Listed are 14 crystals of 5 elements with their shear modulus, Debye temperature and band gap, all computed at the HSE06 level in the unnamed code.

| crystal | structure | shear modulus (GPa) | elastic Debye temperature (K) | band gap (eV) |
|---|---|---|---|---|
| CaMgGaAgSe4 | I-4 | 11.6 | 185.2 | 2.409 |
| Ga2CuAgTe3Se | P1 | 22.7 | 217.9 | 1.212 |
| Ga2CuAgTe2Se2 | C2 | 22.8 | 223.9 | 1.185 |
| Ba2SrCaLi4Bi4 | C2/m | 23.5 | 212.4 | 0.786 |
| Ga2CuAgTeSe3 | P1 | 23.8 | 234.6 | 1.274 |
| BaSrCa2Sb2O | Imm2 | 24.8 | 250.2 | 1.348 |
| MgCu2SiSe2S2 | Fmm2 | 28.0 | 319.7 | 2.402 |
| ZnGa2CdCu2S6 | P1 | 31.5 | 328.5 | 1.645 |
| BaSrAgSbO6 | I-4 | 34.3 | 318.6 | 2.243 |
| Ga4Cu2P2Se3S | C2 | 38.5 | 338.3 | 1.333 |
| Ga2CuPSeS | C222_1 | 39.8 | 354.0 | 1.463 |
| Ga4Cu2P2SeS3 | C2 | 41.0 | 370.8 | 1.483 |
| AlB2SbAsP | Cm | 78.1 | 534.8 | 0.986 |
| Al2B4Sb2AsP3 | Cm | 80.9 | 565.4 | 1.080 |

The shear modulus mostly follows the Debye temperature, being higher in crystals whose Debye temperature is higher. The tendency fails for Ga2CuAgTe3Se compared with Ba2SrCaLi4Bi4: Debye temperature 217.9 K against 212.4 K, yet shear modulus 22.7 GPa against 23.5 GPa, so its shear modulus is lower despite its higher Debye temperature. Averaged over the 5 crystals that contain phosphorus, the Debye temperature is 432.7 K. Over the others it is 254.6 K.